## Calculated density of states near the Fermi level and mean nearest-neighbour distance for crystals that contain niobium

Calculations with WC in ABINIT give the density of states near the Fermi level and mean nearest-neighbour distance shown here. The set holds 11 crystals that contain niobium.

| crystal | structure | DOS within 0.2 eV of the Fermi level (states/eV per atom) | mean nearest-neighbour distance (Å) |
|---|---|---|---|
| NbSiC2 | P6_3mc | 0.41 | 1.9534 |
| NbC | rock salt | 0.36 | 2.2278 |
| HfNbC2 | P4/mmm | 0.30 | 2.2597 |
| NbP | zinc blende | 1.04 | 2.3977 |
| NbP | P6_3/mmc | 0.50 | 2.4350 |
| NbP | rock salt | 0.74 | 2.5166 |
| NbP | WC type | 0.25 | 2.5290 |
| Nb3Pt | Pm-3n | 1.23 | 2.6468 |
| NbAl3 | I4/mmm | 0.16 | 2.7068 |
| NbRu | CsCl type | 1.52 | 2.7244 |
| NbAl | Cmmm | 0.45 | 2.8052 |

In this table, density of states near the Fermi level and mean nearest-neighbour distance show no clear relation.